For 7 films with (100) faces, the density of states near the Fermi level and work function were calculated in GPAW at the PBE level and are listed in the table.

| crystal | crystal structure | film | DOS within 0.2 eV of the Fermi level (states/eV per atom) | work function (eV) |
|---|---|---|---|---|
| Al6Co(100) | C2/m | 4.3 Å | 0.67 | 4.263 |
| Al4CuPt(100) | I422 | 12.3 Å | 0.43 | 4.290 |
| TiAl3(100) | – | 10 Å, Al at the surface | 0.72 | 4.334 |
| GaNi2As(100) | Pmn2_1 | 6.9 Å | 0.54 | 4.650 |
| Fe2SiGe(100) | P2_1 | 4.6 Å | 0.66 | 4.461 |
| ZrZnAgC2(100) | I-4m2 | 4.1 Å | 0.56 | 3.397 |
| Mn2SiGe(100) | P2_1 | 4.6 Å | 0.65 | 4.369 |

In this set, the work function does not follow the density of states near the Fermi level in any clear way.